# Computed maximum atomic spin moment, work function and band gap of selected sheets that contain chromium

Here we collect calculated maximum atomic spin moment, work function and band gap for 7 sheets that contain chromium. The calculations used PBE and were run in Quantum ESPRESSO.

```
crystal     max. spin moment of an atom (μB)  work function (eV)  band gap (eV)
CrMoPb2Te6                             2.799                 4.9          0.000
CrRu2O6                                1.680                 6.8          0.000
CrPTe4                                 2.819                 4.8          0.000
Cr2SeS2                                2.722                 5.2          0.000
CrCo3S4Br4                             2.559                 5.7          0.000
NbCrS4                                 0.862                 5.9          0.000
V3CrBr4O4                              2.532                 5.1          0.000
```

The maximum atomic spin moment ranges from 0.862 μB for NbCrS4 to 2.819 μB for CrPTe4. Crystals with a larger work function mostly have a smaller maximum atomic spin moment, though this is a tendency and not a strict rule. The trend does not hold for CrRu2O6 and NbCrS4. The work function is 6.8 eV for CrRu2O6 and 5.9 eV for NbCrS4, while the maximum atomic spin moment is 1.680 μB and 0.862 μB respectively, so the maximum atomic spin moment of CrRu2O6 is larger.